This table summarizes mean nearest-neighbour distance and formation energy of 18 crystals of space group C2/m, as computed at the PBEsol level with VASP 6.6.1.

```
crystal     mean nearest-neighbour distance (Å)  formation energy (eV/atom)
GaInCu2O4                                1.8944                     -1.2729
La4B2O5                                  1.9336                     -2.4670
BaZr2O5                                  2.0969                     -3.3713
NaLiW2O4                                 2.1035                     -1.7862
Hf3Ti2NbN6                               2.1694                     -1.8289
Y3Sc4N7                                  2.2770                     -1.9518
MnFe2                                    2.4148                     -0.0117
Bi4PIO4                                  2.4199                     -0.9166
NbP2                                     2.4475                     -0.7961
CsLaNi4As4                               2.4988                     -0.5231
TiSn3Se4S4                               2.5436                     -0.5358
Pd3Sb4                                   2.7101                     -0.3692
TiAl3                                    2.7521                     -0.1603
Ti3Al2Ga                                 2.7797                     -0.4512
Al5Si                                    2.7803                      0.0410
Sb2Te2Se                                 2.8934                     -0.1548
Sn6Te3Se2S                               2.9755                     -0.3593
Tl2BiSbTe4                               3.1431                     -0.2368
```

Among all entries, Al5Si has the highest formation energy at 0.0410 eV/atom, while BaZr2O5 has the lowest at -3.3713 eV/atom. The data show a tendency for mean nearest-neighbour distance to be larger where formation energy is higher. This does not hold for MnFe2 and Ti3Al2Ga: MnFe2 has the higher formation energy (-0.0117 eV/atom against -0.4512 eV/atom), but its mean nearest-neighbour distance is smaller (2.4148 Å against 2.7797 Å).